This table contains 14 films that contain gallium. For each, the ionisation energy and mean nearest-neighbour distance were calculated with PBEsol in GPAW 26.7.0.

```
crystal            crystal structure                    film  ionisation energy (eV)  mean nearest-neighbour distance (Å)
CsGaSe3(010)                  P2_1/c                  19.2 Å                   4.316                               2.6327
Al4GaAs5(010)                     Cm                   4.0 Å                   5.582                               2.4025
AlGaS3(100)                     C2/m                  22.7 Å                   6.162                               2.2917
Ga4As3P(010)                      Cm                   4.0 Å                   5.346                               2.3710
GaAgTeSe(010)                     Cc                   4.3 Å                   5.747                               2.4925
AlGa2Sb2As(11-20)               P3m1                   8.5 Å                   4.804                               2.5479
Ga4SbAs3(010)                     Cm                   6.1 Å                   5.201                               2.4723
GaCuSe2(110)                   I-42d                   7.9 Å                   5.163                               2.3615
GaInS3(010)                       Cc                  10.0 Å                   5.638                               2.2865
Ga2SeS(100)                   Pmn2_1                   3.7 Å                   5.789                               2.3622
GaBi(110)                          –  9 Å, Bi at the surface                   4.098                               2.7304
GaIn2SbAs2(100)                 Imm2                   4.3 Å                   5.040                               2.5223
GaInSbAs(11-20)                  R3m                   4.3 Å                   5.074                               2.5192
AlGa2SbAs2(100)               Pmn2_1                   6.2 Å                   4.991                               2.4875
```

The ionisation energy is highest for AlGaS3(100), at 6.162 eV, and lowest for GaBi(110), at 4.098 eV. As a tendency, the crystals with the higher ionisation energies have the smaller mean nearest-neighbour distances. Compared with GaCuSe2(110), GaAgTeSe(010) has a higher ionisation energy (5.747 eV against 5.163 eV) but a mean nearest-neighbour distance that is larger (2.4925 Å against 2.3615 Å). This pair runs against the tendency. Splitting the table gives 3 crystals that contain sulfur, with a mean ionisation energy of 5.863 eV. The other crystals average 5.033 eV.